### Point defects in crystals that contain carbon: calculated distance to the site's neighbours and change in volume per atom

Listed below are 15 point defects in crystals that contain carbon together with their distance to the site's neighbours and change in volume per atom. These values were obtained from rev-vdW-DF2 calculations in CP2K 2026.2.

<table>
<tr><th>crystal</th><th>crystal structure</th><th>defect</th><th>mean distance to neighbours (Å)</th><th>change in volume (%)</th></tr>
<tr><td>LaBC</td><td>I4mm</td><td>Lu-doped, cell of 24 atoms</td><td>2.735</td><td>-2.554</td></tr>
<tr><td>GeSnPbC</td><td>R3m</td><td>25% Ga</td><td>2.661</td><td>-0.286</td></tr>
<tr><td>Ti2GeC</td><td>P6_3/mmc</td><td>25% Si</td><td>2.644</td><td>5.205</td></tr>
<tr><td>HfTi4CN4</td><td>R3m</td><td>8.33% Se</td><td>2.470</td><td>5.416</td></tr>
<tr><td>Hf2Ta3C5</td><td>R-3m</td><td>6.67% O</td><td>2.364</td><td>0.203</td></tr>
<tr><td>Si3C</td><td>P-4m2</td><td>Ga-doped, +1.2% biaxial strain in the (001) plane, cell of 32 atoms</td><td>2.333</td><td>0.958</td></tr>
<tr><td>Hf2TaNbC4</td><td>P2/m</td><td>25% B</td><td>2.300</td><td>2.589</td></tr>
<tr><td>NbWCN</td><td>P3m1</td><td>11.1% Ta</td><td>2.229</td><td>-0.107</td></tr>
<tr><td>TiNbAlC</td><td>P-3m1</td><td>25% Hf</td><td>2.221</td><td>2.156</td></tr>
<tr><td>HfTaC2</td><td>R-3m</td><td>25% W</td><td>2.216</td><td>-1.028</td></tr>
<tr><td>Si2GeC</td><td>R3m</td><td>B-doped, cell of 28 atoms</td><td>2.088</td><td>1.099</td></tr>
<tr><td>GeSiC2</td><td>Amm2</td><td>Bi-doped, cell of 32 atoms</td><td>2.075</td><td>-0.116</td></tr>
<tr><td>NbGeC2</td><td>P3m1</td><td>25% Ta</td><td>2.064</td><td>-0.294</td></tr>
<tr><td>SiC</td><td>P6_3mc</td><td>B-doped, cell of 32 atoms</td><td>1.768</td><td>-1.982</td></tr>
<tr><td>C</td><td>R-3m</td><td>B-doped, cell of 32 atoms</td><td>1.490</td><td>0.680</td></tr>
</table>

The largest change in volume per atom in the table belongs to HfTi4CN4 with 8.33% Se (5.416 %). The smallest belongs to Lu-doped LaBC (-2.554 %). The change in volume per atom and the distance to the site's neighbours of these crystals do not appear to be related in any clear way. A mean change in volume per atom of 4.259 % is obtained for the 3 crystals that contain titanium, against -0.070 % for all others.